# Computed maximum atomic spin moment and maximum gap near the Fermi level of point defects in crystals that contain gallium

This table lists the maximum atomic spin moment and maximum gap near the Fermi level of 11 point defects in crystals that contain gallium. All values were calculated with PBE in GPAW. The structures used here come from an earlier relaxation with PBEsol.

```
crystal     crystal structure                                      defect  max. spin moment of an atom (μB)  max. gap near the Fermi level (eV)
Ga3InO6                    Cm                                     16.7% N                             0.295                                 0.9
AlGa2N3                 I-4m2                  Ge-doped, cell of 30 atoms                             0.132                                 1.0
Ga3AsP2                 I-4m2  Ga vacancy (next to 4 P), cell of 29 atoms                             0.058                                 1.2
AlGaCu2O4               P-3m1                  Cd-doped, cell of 32 atoms                             0.092                                 1.3
GaS                         –           Pb-doped, sheet, cell of 36 atoms                             0.136                                 1.3
GaAlN2                   P3m1  Ga vacancy (site 1 of 2), cell of 31 atoms                             0.249                                 1.4
AlGa5N6                    Cm  Ga vacancy (site 2 of 5), cell of 35 atoms                             0.226                                 1.7
Ga2O3                    C2/m  Ga vacancy (4-fold site), cell of 29 atoms                             0.432                                 2.1
Al3Ga3P2N4                 Cm                   C-doped, cell of 36 atoms                             0.134                                 2.2
AlGaO3                     Cm                                     16.7% N                             0.291                                 2.3
Al3GaB2N6                  Cm   N vacancy (site 6 of 6), cell of 35 atoms                             0.086                                 2.4
```

The Ga vacancy in Ga2O3 has the largest maximum atomic spin moment in the table, at 0.432 μB. The Ga vacancy in Ga3AsP2 has the smallest maximum atomic spin moment, at 0.058 μB. The maximum atomic spin moment and the maximum gap near the Fermi level do not follow each other in any clear way in this set. A similar maximum atomic spin moment does not mean a similar maximum gap near the Fermi level. Ge-doped AlGa2N3 and C-doped Al3Ga3P2N4 show this: 0.132 μB and 0.134 μB for the maximum atomic spin moment, but 1.0 eV and 2.2 eV for the maximum gap near the Fermi level. The 4 crystals that contain oxygen have a mean maximum atomic spin moment of 0.277 μB. For the others the mean is 0.146 μB.